## Layer spacing and ionisation energy for a set of sheets that contain oxygen

The table below lists the layer spacing and ionisation energy of 9 sheets that contain oxygen. I calculate all values with PBE+D3(BJ) in VASP.

```
crystal	form	layer spacing (Å)	ionisation energy (eV)
HfO2	2 layers	4.71	7.867
CaH2O2	4 layers	4.78	4.778
SnPbO2	4 layers	5.04	4.711
BiClO	2 layers	7.44	7.461
Hg2GeO4	2 layers	3.17	6.746
WO2	4 layers	5.04	6.115
Sb2S2O	2 layers	13.44	4.443
CdBiClO2	2 layers	6.04	7.065
PtO2	4 layers	4.26	6.936
```

The layer spacing is largest for Sb2S2O, at 13.44 Å, and smallest for Hg2GeO4, at 3.17 Å. I see no clear relation between the layer spacing and the ionisation energy in this table. HfO2 and CaH2O2 have nearly the same layer spacing, 4.71 Å and 4.78 Å, but their ionisation energy differs clearly: 7.867 eV against 4.778 eV.